Films with (110) faces: work function and density of states near the Fermi level

Calculated with r2SCAN in the unnamed code, the work function and density of states near the Fermi level of 14 films with (110) faces are summarized in the following table. All calculations were performed on structures relaxed beforehand with PBE.

| crystal | crystal structure | film | work function (eV) | DOS within 0.2 eV of the Fermi level (states/eV per atom) |
|---|---|---|---|---|
| Nb4V2C3(110) | C2/m | 6.0 Å | 3.1 | 0.84 |
| HfSi2(110) | Cmcm | 10.7 Å | 3.2 | 0.32 |
| In(110) | – | 15 Å, In at the surface | 4.0 | 0.39 |
| ZnPb(110) | CsCl type | 10.4 Å | 4.0 | 0.42 |
| Ti3Pd5(110) | P4/mmm | 7.0 Å | 4.4 | 0.79 |
| AlFeCo2(110) | – | 8 Å, Al at the surface | 4.7 | 0.31 |
| ReMoTe2S2(110) | Imm2 | 5.1 Å | 4.7 | 0.40 |
| CoNi2CuSi4(110) | – | 9 Å, Cu at the surface | 4.7 | 0.28 |
| Fe2NiRu(110) | P4/mmm | 6.3 Å | 4.8 | 0.62 |
| ZnAgPt2(110) | P4/mmm | 8.1 Å | 4.8 | 0.42 |
| CoAu(110) | P4/mmm | 3.9 Å | 4.9 | 0.56 |
| FeCo(110) | – | 8 Å, Fe at the surface | 4.9 | 0.45 |
| CoNiSi2(110) | Pmm2 | 8.7 Å | 5.0 | 0.53 |
| IrWO5(110) | Amm2 | 4.1 Å | 6.6 | 0.34 |

Nb4V2C3(110) shows the highest density of states near the Fermi level in the set, 0.84 states/eV per atom, and CoNi2CuSi4(110) the lowest, 0.28 states/eV per atom. No clear relation between density of states near the Fermi level and work function is apparent in this table.